Calculated formation energy, band gap, effective electron mass and effective hole mass of crystals of space group P3m1 that contain oxygen

Here you find 15 crystals of space group P3m1 that contain oxygen with their formation energy, band gap, effective electron mass and effective hole mass, all calculated with PBEsol using VASP.

| crystal | formation energy (eV/atom) | band gap (eV) | electron mass (mₑ) | hole mass (mₑ) |
|---|---|---|---|---|
| SiGe2SnO8 | -1.807 | 2.721 | 0.40 | 2.64 |
| CaZnCdO3 | -1.737 | 0.578 | 0.20 | 0.61 |
| LaYSc2O6 | -3.481 | 3.256 | 1.50 | 1.23 |
| WSi2GeO8 | -2.169 | 2.494 | 1.71 | 2.14 |
| LaY3O6 | -3.597 | 3.983 | 0.95 | 1.09 |
| ScBi3O6 | -1.741 | 1.456 | 0.62 | 0.68 |
| Y3ScO6 | -3.605 | 3.647 | 1.19 | 0.95 |
| Hf2SnPb3O9 | -2.281 | 2.966 | 0.35 | 0.87 |
| HfSi3O8 | -2.945 | 4.596 | 0.66 | 1.62 |
| TiSiSn2O8 | -2.098 | 3.022 | 0.73 | 3.04 |
| Hf3SnO8 | -2.813 | 3.884 | 1.20 | 1.70 |
| Hf2SiGeO8 | -2.686 | 3.769 | 0.60 | 1.41 |
| ZrHfSnO6 | -2.891 | 2.694 | 0.70 | 0.97 |
| ZrHfTiO6 | -3.335 | 1.889 | 1.70 | 0.70 |
| CaZn5O6 | -1.676 | 0.811 | 0.19 | 0.77 |

The largest band gap in the table belongs to HfSi3O8 (4.596 eV), the smallest to CaZnCdO3 (0.578 eV). In most cases, the crystals whose formation energy is higher are those whose band gap is smaller. Among the exceptions I count TiSiSn2O8 and ZrHfTiO6. Here the crystal with the higher formation energy, TiSiSn2O8 (-2.098 eV/atom against -3.335 eV/atom), has the larger band gap (3.022 eV against 1.889 eV). HfSi3O8 and Y3ScO6 likewise go against the trend. I get -2.945 eV/atom and -3.605 eV/atom for the formation energy of HfSi3O8 and Y3ScO6, so HfSi3O8 has the higher formation energy. Its band gap, however, is larger: 4.596 eV for HfSi3O8 and 3.647 eV for Y3ScO6. HfSi3O8 and ZrHfSnO6 have nearly the same formation energy (-2.945 eV/atom and -2.891 eV/atom) but clearly different band gaps (4.596 eV and 2.694 eV). A mean band gap of 3.629 eV holds for the 3 crystals that contain yttrium, and one of 2.573 eV for all others.